Formation energy, effective electron mass and volume per atom of crystals that contain phosphorus: calculated values

The formation energy, effective electron mass and volume per atom of 10 crystals that contain phosphorus have been calculated with PBE+D3, using SIESTA. The results are collected in the following table.

| crystal | formation energy (eV/atom) | electron mass (mₑ) | volume per atom (Å³) |
|---|---|---|---|
| ZnPO3 (R3) | −1.5763 | 1.3 | 13.744 |
| Na6AsPS8 (P-4) | −1.0071 | 0.6 | 21.474 |
| AlGaInP3 (Cm) | −0.4182 | 0.2 | 22.551 |
| ZnCd3P8 (C222) | −0.1479 | 0.3 | 21.422 |
| Li4PH (I4_1/a) | −0.5872 | 0.3 | 13.619 |
| MgZnPF (P-6m2) | −1.3612 | 0.3 | 17.547 |
| Ag3PO3 (R3c) | −0.8247 | 0.5 | 13.823 |
| B2PN (Amm2) | −0.4620 | 0.6 | 10.739 |
| Ga3In2P5 (C2) | −0.3537 | 0.1 | 22.909 |
| AlInP6O18 (P1) | −2.1526 | 1.0 | 12.355 |

The effective electron mass ranges from 0.1 mₑ for Ga3In2P5 to 1.3 mₑ for ZnPO3. Crystals with a higher formation energy tend to have a smaller effective electron mass. An exception is found in B2PN and MgZnPF: the formation energy of B2PN is higher (−0.4620 eV/atom against −1.3612 eV/atom), yet its effective electron mass is larger (0.6 mₑ against 0.3 mₑ). The mean effective electron mass is 0.9 mₑ for the 3 crystals that contain oxygen and 0.3 mₑ for all others.